For each of 11 crystals that contain nitrogen, the table records the elastic constant C11 and volume per atom as calculated with PET-MAD-S 1.6 in UPET.

\begin{tabular}{lrrr}
\hline
crystal & structure & C11 (GPa) & volume per atom (Å³) \\
\hline
InB3N4 & P3m1 & 401 & 7.95 \\
TiRuCN & R3m & 427 & 10.31 \\
TaWMoN3 & R3 & 478 & 10.34 \\
ZrSi5N8 & I-4 & 265 & 10.50 \\
Sc3AlN4 & I4/mmm & 398 & 10.62 \\
Hf4NbN5 & I4/mmm & 396 & 11.49 \\
Na2VNO6 & R32 & 58 & 13.43 \\
ScN & zinc blende & 167 & 14.42 \\
Y2Nb2SeSN4 & P-6m2 & 227 & 15.29 \\
Ca3NF3 & Pm-3m & 184 & 15.71 \\
Sn3N4 & P6\_3/m & 151 & 16.75 \\
\hline
\end{tabular}

At one end of the range stands Sn3N4, with a volume per atom of 16.75 Å³. At the other stands InB3N4, with 7.95 Å³. There is a general tendency for the volume per atom to be smaller in crystals with a higher elastic constant C11. One exception is Ca3NF3: its elastic constant C11 of 184 GPa is higher than the 58 GPa of Na2VNO6, but its volume per atom, 15.71 Å³, is larger than that of Na2VNO6, 13.43 Å³.